# Table of lattice parameter b, lattice parameter a and formation energy for crystals of space group Pmmm that contain carbon

For 7 crystals of space group Pmmm that contain carbon, the lattice parameter b, lattice parameter a and formation energy were calculated with r2SCAN in the unnamed code and collected in the table below. The mean atomic mass in the table was not a result of the calculations but followed from the formula.

```
crystal	b (Å)	a (Å)	mean atomic mass (u)	formation energy (eV/atom)
HfWSiC	3.4484	3.325	100.6	0.37
Ti4CN3	4.2525	3.008	30.7	-1.75
TiTa3C4	4.4362	3.133	79.8	-0.86
Ta3MoC4	4.4499	3.136	85.9	-0.53
HfTa3C4	4.5044	3.179	96.2	-0.86
ZrTa3C4	4.5211	3.189	85.3	-0.84
Hf2TaNbC4	5.1880	3.204	84.9	0.02
```

At the two ends of the range of lattice parameter a stood HfWSiC with 3.325 Å and Ti4CN3 with 3.008 Å. A higher formation energy tended to go with a larger lattice parameter a in this table. Ta3MoC4 and HfTa3C4 did not fit this. The formation energy of Ta3MoC4 was higher (-0.53 eV/atom against -0.86 eV/atom), but its lattice parameter a, 3.136 Å, was smaller than the 3.179 Å of HfTa3C4. Along TiTa3C4 3.133 Å, ZrTa3C4 3.189 Å, HfTa3C4 3.179 Å, one element moved down its group while the others stayed the same, and the lattice parameter a did not move steadily either way.